We calculated the Fermi velocity and density of states near the Fermi level of 9 crystals with the Heusler structure with LDA, using Elk 10.4.9, and collect the values below. Before these calculations, all structures were relaxed with a different method, PBEsol. Mean atomic masses are taken from the formulas and do not depend on the calculations.

```
crystal  mean Fermi velocity (×10⁵ m/s)  mean atomic mass (u)  DOS within 0.2 eV of the Fermi level (states/eV per atom)
ZrTiNi2                             3.1                 64.12                                                      1.313
MgZnCd2                            14.5                 78.63                                                      0.318
YInCu2                              6.6                 82.70                                                      0.349
TiNi2B                              2.6                 44.02                                                      0.722
YAlAg2                              6.6                 82.91                                                      0.374
HfInAu2                             7.9                171.81                                                      0.317
MgInAg2                            14.4                 88.72                                                      0.203
LiGa2Ir                             8.0                 84.65                                                      0.398
ScAlAg2                             5.8                 71.92                                                      0.410
```

- In most pairs of crystals, the one with the higher density of states near the Fermi level has the lower Fermi velocity.
- Compare LiGa2Ir and YInCu2: the density of states near the Fermi level is 0.398 states/eV per atom for LiGa2Ir and 0.349 states/eV per atom for YInCu2, while the Fermi velocity is 8.0 ×10⁵ m/s and 6.6 ×10⁵ m/s. Against the tendency, the Fermi velocity of LiGa2Ir is higher.
- A similar density of states near the Fermi level does not guarantee a similar Fermi velocity. MgZnCd2 and HfInAu2 have densities of states near the Fermi level of 0.318 states/eV per atom and 0.317 states/eV per atom but Fermi velocities of 14.5 ×10⁵ m/s and 7.9 ×10⁵ m/s.
- The density of states near the Fermi level is highest for ZrTiNi2 at 1.313 states/eV per atom and lowest for MgInAg2 at 0.203 states/eV per atom.
- The mean density of states near the Fermi level is 0.290 states/eV per atom for the 3 crystals that contain indium and 0.589 states/eV per atom for the remaining ones.